Computed effective hole mass and minimum direct gap for a set of crystals of three elements

Listed below are 10 crystals of three elements together with their effective hole mass and minimum direct gap. Each value comes from a calculation with LDA in FLEUR MaX-R8.1. The crystal structures had been relaxed with PBE before these calculations were run.

| crystal | structure | hole mass (mₑ) | minimum direct gap (eV) |
|---|---|---|---|
| LuTaO4 | P-4m2 | 1.46 | 2.60 |
| Na6BrCl5 | Cmmm | 1.25 | 4.40 |
| Si5SnC6 | P31m | 0.66 | 2.37 |
| ScGa2N3 | P6_3mc | 0.63 | 2.07 |
| Sr4P2O | I4/mmm | 0.56 | 1.18 |
| Mg3HgS4 | P3m1 | 0.43 | 1.07 |
| InTlTe2 | I4/mcm | 0.43 | 0.65 |
| TiSiC2 | P3m1 | 0.38 | 1.02 |
| Ca2TeO | R-3m | 0.33 | 0.51 |
| GaAlP2 | P-4m2 | 0.25 | 1.56 |

In most cases, a larger minimum direct gap goes together with a larger effective hole mass. Compare GaAlP2 and InTlTe2: the minimum direct gap is larger for GaAlP2 (1.56 eV as opposed to 0.65 eV), yet the effective hole mass of GaAlP2 is smaller, at 0.25 mₑ against 0.43 mₑ. The effective hole mass ranges from 0.25 mₑ for GaAlP2 to 1.46 mₑ for LuTaO4.